Films that contain niobium: mean nearest-neighbour distance and surface energy

Below you will find 13 films that contain niobium, each with its mean nearest-neighbour distance and surface energy. These numbers were calculated, not measured: the method is PET-MAD-S 1.6, and the program is UPET 0.3.1.

| crystal | crystal structure | film | mean nearest-neighbour distance (Å) | surface energy (J/m²) |
|---|---|---|---|---|
| Nb2Se3(010) | P2_1/m | 5.2 Å | 2.5296 | 0.8 |
| Ba2LaNbO6(010) | C2/m | 12.3 Å | 2.1573 | 1.1 |
| YNbO4(110) | C2/c | 9.5 Å | 1.9352 | 1.3 |
| TaNbC2(110) | P4/mmm | 6.7 Å | 2.1702 | 1.6 |
| Nb2W(001) | Fmmm | 13.7 Å | 2.7419 | 2.1 |
| TaNbAsP(100) | Imm2 | 8.4 Å | 2.4930 | 2.5 |
| ZrNbN2(11-20) | P-6m2 | 9.1 Å | 2.1595 | 2.7 |
| TaNbP2(100) | Imm2 | 5.0 Å | 2.4589 | 2.8 |
| NbVP2(010) | Imm2 | 4.9 Å | 2.3889 | 2.8 |
| Nb2N(11-20) | P-31m | 10.5 Å | 2.1231 | 3.0 |
| Ta2NbN3(10-10) | P-62c | 4.5 Å | 1.9958 | 3.1 |
| Hf5NbC6(010) | C2/m | 9.8 Å | 2.1932 | 3.7 |
| Hf2TiNbC4(010) | C2/m | 7.9 Å | 2.1575 | 3.8 |

The mean nearest-neighbour distance does not follow the surface energy in any clear way for these crystals. Of all the crystals in the table, Nb2W(001) has the largest mean nearest-neighbour distance, 2.7419 Å, and YNbO4(110) has the smallest, 1.9352 Å.